Point defects in crystals that contain nitrogen and their outward shift of the neighbours, defect formation energy and maximum shift of a host atom

We report the outward shift of the neighbours, defect formation energy and maximum shift of a host atom of 12 point defects in crystals that contain nitrogen. The values were obtained from MACE-MPA-0 calculations in MACE 0.3.16.

```
crystal	crystal structure	defect	mean outward shift of neighbours (Å)	defect formation energy (eV)	max. shift of a host atom (Å)
Al2Ga3InN6	Cm	Ga vacancy (site 1 of 3), cell of 35 atoms	0.3	6.3	0.5
GaAlN2	P3m1	Ga vacancy, cell of 35 atoms	0.2	6.2	0.3
Sc3Ga2InN6	Cm	Ga vacancy (site 2 of 2), cell of 23 atoms	0.2	3.6	0.3
Zr3HfCN3	R3m	Zr-on-Hf antisite, cell of 32 atoms	0.0	0.2	0.1
FeNiN	P4/mmm	Ni vacancy, cell of 23 atoms	0.0	0.7	0.0
Mo2AlN	P6_3/mmc	Al-on-Mo antisite, cell of 32 atoms	0.0	-1.0	0.2
Nb2MoN3	P-6m2	N vacancy (next to 3 Mo and 3 Nb), cell of 23 atoms	0.0	2.4	0.1
HfTi2CN2	Imm2	Ti-on-Hf antisite, cell of 30 atoms	0.0	0.2	0.1
ZrTiCN	R3m	Ti-on-Zr antisite, cell of 28 atoms	-0.1	0.0	0.1
TiSiN2O	P2_1	Si-on-Ti antisite, cell of 30 atoms	-0.2	0.4	0.2
AlGaB2N4	P3m1	B-on-Ga antisite, cell of 32 atoms	-0.2	-1.6	0.4
Ga4PN3	P-43m	N-on-P antisite, cell of 64 atoms	-0.2	-1.4	0.2
```

- The defect formation energy mostly increases with the outward shift of the neighbours, so a larger outward shift of the neighbours usually means a higher defect formation energy.
- The tendency does not hold for the Al-on-Mo antisite in Mo2AlN and the Si-on-Ti antisite in TiSiN2O. Although the Al-on-Mo antisite in Mo2AlN has a larger outward shift of the neighbours, 0.0 Å compared with -0.2 Å, its defect formation energy of -1.0 eV is lower than the 0.4 eV of the Si-on-Ti antisite in TiSiN2O.
- The defect formation energy is highest for the Ga vacancy in Al2Ga3InN6 and lowest for the B-on-Ga antisite in AlGaB2N4.

All defects are neutral. Their energies refer to atoms exchanged with the pure elements.